**Films with (100) faces and their electron affinity and band gap**

The table lists the electron affinity and band gap of 6 films with (100) faces, calculated with r2SCAN+SOC in the unnamed plane-wave code. The calculations were performed on structures relaxed beforehand with PBEsol.

| crystal | crystal structure | film | electron affinity (eV) | band gap (eV) |
|---|---|---|---|---|
| ThZrAg2P2O2(100) | – | 8 Å, Zr at the surface | 3.6 | 0.32 |
| ThAgPO(100) | – | 8 Å, Th at the surface | 3.1 | 0.18 |
| ZrHfO4(100) | I-4m2 | 8.0 Å | 2.5 | 4.51 |
| Mg3Zn2HgO6(100) | C2 | 4.9 Å | 4.1 | 1.81 |
| Ga3Bi2P(100) | Imm2 | 4.2 Å | 3.6 | 1.11 |
| ThHfAg2P2O2(100) | – | 8 Å, Hf at the surface | 3.6 | 0.44 |

Electron affinity and band gap do not appear to be related in any clear way here. Among these crystals, Mg3Zn2HgO6(100) has the largest electron affinity (4.1 eV) and ZrHfO4(100) the smallest electron affinity (2.5 eV).